Transverse speed of sound, Poisson's ratio and formation energy in a set of crystals that contain nickel

This table holds calculated transverse speed of sound, Poisson's ratio and formation energy for 16 crystals that contain nickel. The method was PET-OMat-S, run in UPET.

```
crystal             transverse speed of sound (km/s)  Poisson's ratio  formation energy (eV/atom)
NiAgAsBr (R3m)                                   1.4           0.3921                      -0.094
NiCu3Pt (P3m1)                                   1.6           0.4111                       0.147
NiPd3Pt2Si3 (Amm2)                               1.7           0.4163                      -0.660
In2NiS4 (spinel)                                 2.0           0.3771                      -0.405
Ni3Pd3C2 (C2)                                    2.3           0.3681                       0.128
HfVNi4 (Pmmn)                                    2.4           0.3464                      -0.321
MgNi2Sn (Heusler)                                2.5           0.3188                      -0.275
Fe3Ni2 (Fmmm)                                    2.7           0.3364                       0.005
MnCoNiPt (Pmmm)                                  2.8           0.1801                      -0.170
MnCoNi5Pt (Immm)                                 2.9           0.2902                      -0.094
Co2NiPd (P2_1/m)                                 2.9           0.3027                       0.034
Fe3Co2Ni6Pd (Pm)                                 2.9           0.3067                      -0.024
Nb2CoNi2Si4 (P3m1)                               2.9           0.3516                      -0.211
FeCoNiPd (Pmmm)                                  3.0           0.2991                      -0.028
HfCoNiSi2 (I-4m2)                                3.1           0.3021                      -0.735
Al3NiRhIr (P4mm)                                 3.1           0.3033                      -0.886
```

These crystals show no clear relation between formation energy and transverse speed of sound.